We ran PBE0@PBE calculations in GPAW for 20 films with (100) faces. The table gives the resulting electron affinity, ionisation energy and band gap for each of them. All calculations start from structures relaxed earlier with PBE.

| crystal | crystal structure | film | electron affinity (eV) | ionisation energy (eV) | band gap (eV) |
|---|---|---|---|---|---|
| SiGeO4(100) | Cmmm | 9.2 Å | 4.757 | 9.6 | 4.851 |
| BaLaGaO4(100) | I4mm | 7.9 Å | 1.664 | 6.0 | 4.300 |
| ZrO2(100) | Pca2_1 | 5.3 Å | 2.510 | 8.9 | 6.383 |
| Cs3Na6B3Se2O7(100) | – | 9 Å, Se at the surface | 1.160 | 4.6 | 3.441 |
| Al2BN3(100) | Cmc2_1 | 8.9 Å | 1.536 | 6.1 | 4.601 |
| Li2CN2(100) | I4/mmm | 3.7 Å | 0.901 | 6.2 | 5.267 |
| HfO2(100) | Pca2_1 | 10.5 Å | 2.009 | 8.7 | 6.669 |
| GeSnO4(100) | P-42_1m | 7.0 Å | 5.833 | 9.7 | 3.911 |
| Al2Ga3As5(100) | Imm2 | 8.1 Å | 3.452 | 5.9 | 2.411 |
| SiO2(100) | rutile | 4.2 Å | 3.399 | 10.7 | 7.269 |
| AlGaO3(100) | C2/m | 11.8 Å | 3.087 | 8.6 | 5.485 |
| BaBrCl(100) | P4/nmm | 12.3 Å | 1.838 | 8.6 | 6.720 |
| Ga2O3(100) | C2/m | 18.2 Å | 4.383 | 8.8 | 4.409 |
| AlB2N3(100) | I-4m2 | 6.8 Å | 3.274 | 6.8 | 3.572 |
| Cd3TeSeS(100) | Imm2 | 6.6 Å | 3.632 | 6.3 | 2.644 |
| AlGa4P5(100) | Imm2 | 3.9 Å | 3.121 | 6.5 | 3.401 |
| YClO(100) | P4/nmm | 5.9 Å | 2.453 | 8.1 | 5.661 |
| Cs3Na6B3S2O7(100) | – | 9 Å, S at the surface | 1.152 | 4.8 | 3.617 |
| In5AsP4(100) | Imm2 | 8.5 Å | 3.597 | 5.9 | 2.286 |
| SnPbSe2(100) | P4/nmm | 4.3 Å | 2.985 | 5.5 | 2.536 |

The highest ionisation energy belongs to SiO2(100) and the lowest ionisation energy to Cs3Na6B3Se2O7(100), with 10.7 eV and 4.6 eV respectively. There is a general tendency for a higher ionisation energy to come with a larger band gap, with some exceptions. Not every crystal fits, though. YClO(100) has a band gap of 5.661 eV against 3.911 eV for GeSnO4(100), but its ionisation energy, at 8.1 eV, is lower than the 9.7 eV of GeSnO4(100). Of all the crystals, 4 contain boron. Their mean ionisation energy is 5.6 eV, against 7.8 eV for the remaining ones.